### Calculated band gap, electron affinity and ionisation energy for films with (010) faces that contain oxygen

This memo reports band gap, electron affinity and ionisation energy for 11 films with (010) faces that contain oxygen. All values come from LAK calculations in VASP. A prior PBE relaxation fixes the structures used here.

| crystal | crystal structure | film | band gap (eV) | electron affinity (eV) | ionisation energy (eV) |
|---|---|---|---|---|---|
| ZrTiO4(010) | P2_12_12 | 10.3 Å | 3.3 | 3.78 | 7.111 |
| ZrHfO4(010) | P2_1/m | 7.2 Å | 4.1 | 2.18 | 6.328 |
| HfTiO4(010) | P2_1/m | 7.3 Å | 4.0 | 3.78 | 7.795 |
| SiGeO4(010) | Cmmm | 9.3 Å | 2.5 | 5.41 | 7.921 |
| MgV2O6(010) | C2/m | 5.2 Å | 2.9 | 5.12 | 8.036 |
| MgSn2O3(010) | P2_1/m | 6.0 Å | 1.8 | 2.98 | 4.763 |
| MgHf2O5(010) | Cmcm | 10.3 Å | 3.9 | 3.69 | 7.552 |
| TiO2(010) | Pnma | 9.4 Å | 3.5 | 4.26 | 7.726 |
| Sn2SO3(010) | – | 12 Å, S at the surface | 0.4 | 5.64 | 6.043 |
| SnO2(010) | – | 12 Å, O at the surface | 1.5 | 6.20 | 7.667 |
| Ta2O5(010) | Cmmm | 19.7 Å | 1.5 | 4.40 | 5.928 |

The band gap and the electron affinity mostly move in opposite directions across the table. One exception is TiO2(010) compared with MgSn2O3(010). Its band gap is larger (3.5 eV against 1.8 eV), while its electron affinity is larger (4.26 eV against 2.98 eV). The band gap ranges from 0.4 eV for Sn2SO3(010) up to 4.1 eV for ZrHfO4(010).